Electron affinity, minimum direct gap and ionisation energy of films that contain tellurium

Below are 6 films that contain tellurium. We calculated their electron affinity, minimum direct gap and ionisation energy with BEEF-vdW, using VASP 6.6.1. We did not relax the structures with the same method. The relaxation was done before, with HSE06.

```
crystal,crystal structure,film,electron affinity (eV),minimum direct gap (eV),ionisation energy (eV)
LaBiTeO2(100),I4mm,6.1 Å,4.45,0.223,4.67
SnPb4TeSe4(010),R3m,8.7 Å,3.79,0.993,4.73
Sr5TeSe4(001),I4/m,6.3 Å,2.43,2.420,4.85
Pb2TeSe(010),C2/m,17.8 Å,4.12,0.846,4.96
Zn4CdTe4Se(100),Imm2,8.6 Å,3.92,1.659,5.57
Mg2Cd3Te3Se2(010),Cm,6.7 Å,3.92,1.833,5.75
```

Sr5TeSe4(001) has the smallest electron affinity of all entries. LaBiTeO2(100) has the largest electron affinity. Compare the electron affinity and minimum direct gap columns. Mostly, where the electron affinity is larger, the minimum direct gap is smaller. Compare Mg2Cd3Te3Se2(010) (electron affinity 3.92 eV, minimum direct gap 1.833 eV) with SnPb4TeSe4(010) (electron affinity 3.79 eV, minimum direct gap 0.993 eV). Mg2Cd3Te3Se2(010) has the larger electron affinity, yet the larger minimum direct gap.